## Crystals that contain platinum: density of states near the Fermi level, density and mean nearest-neighbour distance

I ran PBEsol calculations in the unnamed code for 16 crystals that contain platinum, and the table collects the resulting density of states near the Fermi level, density and mean nearest-neighbour distance. The mean atomic mass in the table follows from the formula alone, not from any calculation.

```
crystal             DOS within 0.2 eV of the Fermi level (states/eV per atom)  density (g/cm³)  mean nearest-neighbour distance (Å)  mean atomic mass (u)
BaPtSi3 (I4mm)                                                           0.33             7.22                                2.623                  83.3
Al6NiCuPt2 (P3m1)                                                        0.20             7.45                                2.465                  67.4
PtSi (Pnma)                                                              0.22            12.44                                2.421                 111.6
PtSn (NiAs type)                                                         0.36            13.01                                2.731                 156.9
Pd3Pt (Cu3Au type)                                                       1.92            14.60                                2.745                 128.6
AlCuPt2 (I4/mmm)                                                         0.25            14.65                                2.632                 120.2
PtBi (NiAs type)                                                         0.47            14.83                                2.806                 202.0
Pt6SiGe2 (P-62m)                                                         0.22            16.64                                2.475                 149.3
PdPt (R-3m)                                                              1.88            16.98                                2.747                 150.8
AlInPt6 (P4/mmm)                                                         0.71            17.88                                2.735                 164.0
Pt4B (R-3m)                                                              0.65            18.93                                2.258                 158.2
TaPt (P4/nmm)                                                            0.47            19.00                                2.685                 188.0
Pt3Rh (Cu3Au type)                                                       1.77            19.51                                2.746                 172.0
Pd2Pt7 (P-31m)                                                           1.84            19.55                                2.752                 175.4
TaPt (P4/mmm)                                                            0.55            19.67                                2.790                 188.0
Au3Pt (Cu3Au type)                                                       0.49            19.82                                2.856                 196.5
```

The largest mean nearest-neighbour distance in the table belongs to Au3Pt, at 2.856 Å, and the smallest to Pt4B, at 2.258 Å. I see a general tendency for the mean nearest-neighbour distance to be larger when the mean atomic mass is higher. It is a tendency, not a law. The tendency does not hold for Pt4B compared with AlCuPt2. Although the mean atomic mass of Pt4B is higher (158.2 u against 120.2 u), its mean nearest-neighbour distance, 2.258 Å, is smaller than the 2.632 Å of AlCuPt2. I found another exception in TaPt (P4/nmm) and PdPt. Although TaPt (P4/nmm) has the higher mean atomic mass of the two, 188.0 u versus 150.8 u, its mean nearest-neighbour distance is smaller: 2.685 Å against 2.747 Å for PdPt.